# Table of density and lattice parameter c for crystals of space group P4/mmm

We calculated the density and lattice parameter c of 8 crystals of space group P4/mmm. The method was PBE+D2, and the program was Quantum ESPRESSO 7.5. The results are in the table. Unlike the other columns, the mean atomic mass was not computed. It was derived from the formula.

```
crystal  density (g/cm³)  mean atomic mass (u)  c (Å)
V2CN               6.063                    32   4.12
ScAlN2             4.106                    25   4.34
YAlN2              4.897                    36   4.58
YScN2              5.158                    40   4.69
YInN2              6.958                    58   4.80
LiAsSe2            5.135                    60   5.29
Mg2TeSe            4.511                    64   5.71
ScTiCu2            5.742                    55   6.34
```

The lattice parameter c ranged from 4.12 Å for V2CN to 6.34 Å for ScTiCu2. We saw a tendency in the table. Where the mean atomic mass was higher, the lattice parameter c was mostly larger too. Compare LiAsSe2 with ScTiCu2. The mean atomic mass of LiAsSe2 was 60 u, that of ScTiCu2 was 55 u. The lattice parameter c came to 5.29 Å and 6.34 Å. So the lattice parameter c of LiAsSe2 was smaller, against the tendency.